Overview of volume per atom and density for crystals that contain gallium

Below are 11 crystals that contain gallium with their volume per atom and density, as calculated in MACE 0.3.16 with MACE-MPA-0. The mean atomic mass column is taken from the formula rather than from the calculations.

| crystal | structure | volume per atom (Å³) | mean atomic mass (u) | density (g/cm³) |
|---|---|---|---|---|
| Sc3GaN4 | Pmmm | 11.1 | 33 | 4.88 |
| Sc2Al2GaInN6 | C2 | 10.5 | 34 | 5.43 |
| AlGaIn2S6 | R3 | 20.4 | 52 | 4.23 |
| Y2GaInN4 | P2/m | 13.1 | 52 | 6.65 |
| GaAlAs2 | P3m1 | 23.6 | 62 | 4.33 |
| Mn2GaInNi4 | R-3m | 13.2 | 66 | 8.34 |
| AlGa2In2As5 | R3m | 26.0 | 77 | 4.93 |
| Ga3InSb2P2 | Pm | 26.6 | 79 | 4.92 |
| GaInAg2Se4 | Ama2 | 27.7 | 90 | 5.36 |
| GaAg2 | P-62m | 17.3 | 95 | 9.11 |
| GaInTe2 | I222 | 31.3 | 110 | 5.83 |

There is a rough trend that the volume per atom is larger where the mean atomic mass is higher. The trend breaks for GaAg2 and AlGa2In2As5. GaAg2 has a mean atomic mass of 95 u and AlGa2In2As5 one of 77 u, yet the volume per atom is 17.3 Å³ for GaAg2 and 26.0 Å³ for AlGa2In2As5, so smaller for GaAg2. GaInTe2 comes out with the largest volume per atom, at 31.3 Å³, while Sc2Al2GaInN6 has the smallest volume per atom, at 10.5 Å³.